Table of single layers with computed electron affinity and ionisation energy

The table below lists electron affinity and ionisation energy for 9 single layers, all calculated with PW91 in GPAW 26.7.0.

\begin{tabular}{lrr}
\hline
crystal & electron affinity (eV) & ionisation energy (eV) \\
\hline
NiO2 & 6.9 & 8.21 \\
Mg3Br5Cl & 2.6 & 7.48 \\
MgBr2 & 2.7 & 7.47 \\
PtO2 & 5.4 & 7.02 \\
Mg2PbBr6 & 3.5 & 6.93 \\
Mg2GeBr6 & 3.5 & 6.61 \\
Mg2SnBr6 & 3.5 & 6.47 \\
WMoSe4 & 5.1 & 5.13 \\
GeTe & 3.4 & 4.31 \\
\hline
\end{tabular}

The ionisation energy and the electron affinity appear to vary independently across this table. For PtO2 the ionisation energy is 7.02 eV, for Mg2PbBr6 it is 6.93 eV, which is nearly the same. The electron affinity, however, is 5.4 eV for PtO2 and 3.5 eV for Mg2PbBr6. Averaged over the 5 crystals that contain bromine, the electron affinity is 3.2 eV, compared with 5.2 eV for the rest. Looking at the electron affinity, NiO2 sits at the top with 6.9 eV, while Mg3Br5Cl is at the bottom with 2.6 eV.